**Crystals that contain niobium: electron–phonon coupling constant, product of resistivity and mean free path and Debye temperature**

The table below lists the electron–phonon coupling constant, product of resistivity and mean free path and Debye temperature of 7 crystals that contain niobium, all calculated with PBEsol in the unnamed plane-wave code.

| crystal | structure | electron–phonon coupling λ | resistivity × mean free path (×10⁻¹⁶ Ω m²) | elastic Debye temperature (K) |
|---|---|---|---|---|
| NbWMo2 | P4/mmm | 0.2 | 7.4 | 413.26 |
| Nb2PtSi2 | Immm | 0.3 | 18.7 | 465.34 |
| NbWC | Pmn2_1 | 0.4 | 10.5 | 510.23 |
| Ta2NbCN2 | P3m1 | 0.3 | 13.8 | 617.63 |
| NbW2CN2 | P-6m2 | 0.3 | 12.4 | 656.49 |
| NbVCO | P3m1 | 0.4 | 15.0 | 660.28 |
| TaNb2C3 | P-3m1 | 0.8 | 7.8 | 695.54 |

The Debye temperature ranges from 413.26 K for NbWMo2 to 695.54 K for TaNb2C3. On the whole, the Debye temperature is higher where the electron–phonon coupling constant is larger. The trend does not hold for NbWC and NbW2CN2. With 0.4, NbWC has the larger electron–phonon coupling constant (against 0.3 for NbW2CN2), but its Debye temperature is lower: 510.23 K against 656.49 K.